The table lists the change in volume per atom and maximum gap near the Fermi level of 12 point defects in crystals that contain titanium, calculated with PBEsol in VASP.

| crystal | crystal structure | defect | change in volume (%) | max. gap near the Fermi level (eV) |
|---|---|---|---|---|
| ZrTiO4 | I-4m2 | Pd-doped, cell of 30 atoms | 0.520 | 1.4 |
| TiSiC2 | P3m1 | 11.1% In | 2.533 | 0.5 |
| PbTiO3 | Cmm2 | 25% In, −0.5% biaxial strain in the (110) plane | 1.618 | 1.8 |
| TiO2 | Pnma | Nb-doped, cell of 24 atoms | 2.765 | 2.8 |
| BaSr2Ti3O9 | P-3m1 | Nb-doped, cell of 30 atoms | 1.604 | 2.0 |
| TiSn3Se2S6 | Cm | Br-doped, cell of 24 atoms | 0.776 | 0.4 |
| Rb2TiCu2S4 | P4_2/mcm | 6.25% P | 0.325 | 1.2 |
| SrLiTiH6 | F-43m | V-doped, cell of 36 atoms | -1.011 | 1.2 |
| Ba2HfTiO6 | Fm-3m | Zr-doped, cell of 40 atoms | 0.316 | 2.4 |
| SrTiO3 | Amm2 | 16.7% Nb | 1.510 | 2.0 |
| HfTiO4 | C2/m | Zr-doped, cell of 36 atoms | 0.322 | 2.7 |
| BaSr7Ti8O24 | Pm-3m | La-doped, cell of 40 atoms | 0.097 | 2.0 |

Of the crystals listed, Nb-doped TiO2 has the largest maximum gap near the Fermi level (2.8 eV) and Br-doped TiSn3Se2S6 the smallest (0.4 eV). The change in volume per atom does not follow the maximum gap near the Fermi level in any clear way here. The 8 crystals that contain oxygen have a mean maximum gap near the Fermi level of 2.1 eV. For the others, the mean is 0.8 eV.